## Crystals that contain oxygen: band gaps

This table lists the band gaps of 14 crystals that contain oxygen, which I calculated with HSE06 in the unnamed plane-wave code. All structures come from an earlier relaxation with r2SCAN, and I used them as they were. The mean atomic mass is not a result of the calculations. It follows directly from each formula.

```
crystal    structure  band gap (eV)  mean atomic mass (u)
ZrHfO4            Pc           5.58                  55.6
GeO2          P3_121           5.46                  34.9
Sr3Hf2O7      I4/mmm           5.27                  61.0
Ta2O5           C2/c           4.73                  63.1
TiO2            Pbcn           4.19                  26.6
HfSn3O8           P2           4.10                  55.2
HfTi3O8         Immm           3.54                  37.5
Ti2SnPbO6     P4/mmm           2.26                  51.8
CuO         P4_2/mnm           0.00                  39.8
VWO4          Pmn2_1           0.00                  49.8
SrCuO2        P4/mmm           0.00                  45.8
Sc2O        I4_1/amd           0.00                  35.3
Sr3Ru2O7      I4/mmm           0.00                  48.1
BaPdS2O         Cmcm           0.00                  64.8
```

The 4 crystals that contain hafnium have a mean band gap of 4.62 eV, the others one of 1.66 eV. Across this table, the mean atomic mass shows no clear dependence on the band gap.